We calculate the minimum direct gaps of 9 crystals that contain hafnium. We use r2SCAN and run the calculations in VASP 6.6.1. The table below shows the results. We take the structures as relaxed with PBEsol. Mean atomic mass is a property of the formula. It is not an output of the calculations.

```
crystal,mean atomic mass (u),minimum direct gap (eV)
ZrHfO4 (I-4m2),55.6,4.9
Mg2HfSnO6 (P4/mmm),44.2,1.9
HfO2 (fluorite),70.2,4.3
BaHfAl2O6 (P4/mmm),46.6,3.0
HfSnS4 (P2_1),70.9,1.2
KLaHfTiO6 (F-43m),50.0,2.9
Zr3HfO8 (Pmm2),48.3,4.8
HfO2 (Pca2_1),70.2,5.2
ZrHfO4 (P2_1/m),55.6,4.9
```

The minimum direct gap of HfO2 (Pca2_1) is 5.2 eV. This is the largest value here. The smallest value belongs to HfSnS4, at 1.2 eV. Compare the mean atomic mass with the minimum direct gap. No clear trend links them in this set. A similar mean atomic mass does not mean a similar minimum direct gap. HfSnS4 has 70.9 u and HfO2 (Pca2_1) has 70.2 u, but the minimum direct gap is 1.2 eV for HfSnS4 and 5.2 eV for HfO2 (Pca2_1). The mean minimum direct gap is 4.9 eV for the 3 crystals that contain zirconium and 3.1 eV for all others.